Calculations with MACE-MPA-0 in MACE gave the minimum optical phonon frequency, maximum zone-centre phonon frequency without LO shift and formation energy of 12 crystals of space group P-6m2, which are collected in the table.

| crystal | min. optical phonon at Γ (cm⁻¹) | max. phonon at Γ, no LO shift (cm⁻¹) | formation energy (eV/atom) |
|---|---|---|---|
| NbNi6Mo | 99.5 | 236 | −0.164 |
| Li7Mg | 91.6 | 321 | −0.014 |
| MgIn2SiO6 | 75.6 | 992 | −2.065 |
| MgIn2GeO6 | 65.1 | 731 | −1.835 |
| La2CuP2Se | 31.5 | 429 | −1.008 |
| MgIn2SnO6 | −26.9 | 618 | −1.811 |
| Sc2ZnSnO6 | −60.6 | 633 | −2.485 |
| MgHfIn2O6 | −74.3 | 615 | −2.330 |
| Al2Ga2Fe7 | −87.8 | 384 | −0.070 |
| CdGeAs4C2 | −134.5 | 385 | 0.816 |
| InAlN2 | −321.0 | 627 | −0.330 |
| Al4AsPO3 | −321.7 | 579 | −1.147 |

- The formation energy ranges from −2.485 eV/atom for Sc2ZnSnO6 to 0.816 eV/atom for CdGeAs4C2.
- A higher formation energy mostly goes together with a lower maximum zone-centre phonon frequency without LO shift in this table.
- An exception is found in CdGeAs4C2 and NbNi6Mo: the formation energy of CdGeAs4C2 is higher (0.816 eV/atom against −0.164 eV/atom), but its maximum zone-centre phonon frequency without LO shift of 385 cm⁻¹ is higher than the 236 cm⁻¹ of NbNi6Mo.
- The formation energy grows at each step of the series MgIn2SiO6 −2.065 eV/atom, MgIn2GeO6 −1.835 eV/atom, MgIn2SnO6 −1.811 eV/atom, in which one element descends its group.

The phonon frequencies are listed below. Where a value is negative, the frequency is imaginary, which means the structure is not stable in this form.